### Volume per atom and density of crystals that contain lithium

Here are 12 crystals that contain lithium, and for each one we've got the volume per atom and density, computed with PBEsol using VASP.

```
crystal                volume per atom (Å³)  density (g/cm³)
LiCoO4 (Cmmm)                          9.32            3.858
Li2Si (R-3m)                          16.35            1.421
Na3Li5O4 (P-43m)                      10.53            2.203
Li3Mg2AgC4O12 (P1)                     9.85            3.198
LiW2O4 (spinel)                       10.21           10.190
LiTlGeF6 (F-43m)                      14.20            5.170
Li2Mn3FeO8 (R3m)                       9.45            4.549
LiTbSi (half-Heusler)                 19.32            5.557
LiTaSiO5 (C2/c)                       12.04            5.104
LiAlPCl (P6_3mc)                      22.50            1.852
Li3V3SeS5 (Cm)                        14.63            3.905
LiGaO2 (P3m1)                         10.79            4.182
```

Of all the crystals listed, LiAlPCl comes out with the largest volume per atom, 22.50 Å³, while LiCoO4 has the smallest, 9.32 Å³. Sorting by volume per atom doesn't put density in any recognisable order here. We can write density as mean atomic mass over volume per atom. If the mass is in u and the volume in Å³, a factor of 1.6605 converts it to g/cm³. If you split off the 7 crystals that contain oxygen, their average volume per atom is 10.31 Å³, compared with 17.40 Å³ for the others.

Keep in mind that some of these crystals exist only on paper, and calculations of this kind can't say whether every one of them can be made.